### Table of density and volume per atom for crystals that contain carbon

This table contains 14 crystals that contain carbon. Their density and volume per atom were computed with PBEsol in the unnamed code. Unlike the other columns, the mean atomic mass is derived directly from the formula rather than calculated.

```
crystal       structure  mean atomic mass (u)  density (g/cm³)  volume per atom (Å³)
NaLiCO3            C2/m                  15.0              2.3                 10.82
Si7C               Amm2                  26.1              2.5                 17.28
Si5Sn2C5             Cm                  36.5              3.4                 18.08
BC2N               Pmm2                  12.2              3.5                  5.83
CaZrC4              P-1                  29.9              3.9                 12.66
Sc2CO              R-3m                  29.5              4.2                 11.67
TiC              P6_3mc                  29.9              4.3                 11.51
NbBC2            P6_3mc                  31.9              5.3                 10.10
SiSn5C6            P31m                  57.8              6.5                 14.82
Zr4C3N            Pm-3m                  51.9              6.9                 12.49
Mg2FeNi4RhC2     I4/mmm                  46.6              7.0                 11.03
Nb2C              Fd-3m                  65.9              7.9                 13.85
Nb2CN              Pmmn                  53.0              8.1                 10.79
Hf4CN3            Pm-3m                  96.0             13.7                 11.60
```

- The highest density in the table is found for Hf4CN3 (13.7 g/cm³), the lowest for NaLiCO3 (2.3 g/cm³).
- A general tendency is observed for the density and the mean atomic mass to rise together.
- One departure is seen for Sc2CO, whose density of 4.2 g/cm³ is higher than the 3.4 g/cm³ of Si5Sn2C5, while its mean atomic mass of 29.5 u is lower than the 36.5 u of Si5Sn2C5.
- Because density is determined by mean atomic mass and volume per atom, the heavier atoms of Si5Sn2C5 are outweighed by its larger volume per atom: 18.08 Å³, compared with 11.67 Å³ for Sc2CO. Si5Sn2C5 is therefore less dense than Sc2CO.